## Calculated electron–phonon coupling constant and bulk modulus of crystals of four elements

Listed are 16 crystals of four elements together with their electron–phonon coupling constant and bulk modulus. The numbers come from calculations with PBEsol, run in the unnamed plane-wave code.

| crystal | structure | electron–phonon coupling λ | bulk modulus (GPa) |
|---|---|---|---|
| VMo2SiC4 | P3m1 | 0.746 | 212 |
| TiTaNb2C4 | P4/mmm | 0.604 | 316 |
| TaMo2CN2 | P3m1 | 0.579 | 366 |
| Nb2V2CN3 | P3m1 | 0.533 | 324 |
| Nb4AlSiN2 | P-6m2 | 0.511 | 214 |
| Ti2VMoSi4 | Pmm2 | 0.507 | 169 |
| Al3NiCuPt | P4mm | 0.501 | 165 |
| TiMoSiC | P6_3mc | 0.422 | 210 |
| ZrNb3Al2C2 | P3m1 | 0.370 | 171 |
| TaMo2CN2 | P-6m2 | 0.292 | 372 |
| Ta2WMoP4 | Pmm2 | 0.280 | 230 |
| CoPtSiGe | Pmn2_1 | 0.248 | 186 |
| ZrTaVSi6 | P2 | 0.227 | 171 |
| TaAlCoPt | P4mm | 0.222 | 230 |
| ZrTaNb2N4 | P-6m2 | 0.202 | 325 |
| TiTaNbAl5 | P4/mmm | 0.189 | 132 |

Within this table, the bulk modulus and the electron–phonon coupling constant look unrelated. For the 7 entries that contain carbon, the electron–phonon coupling constant averages 0.507. For all other entries the average is 0.321. VMo2SiC4 and TiMoSiC are almost equal in bulk modulus, at 212 GPa and 210 GPa. In electron–phonon coupling constant they are clearly apart, at 0.746 and 0.422.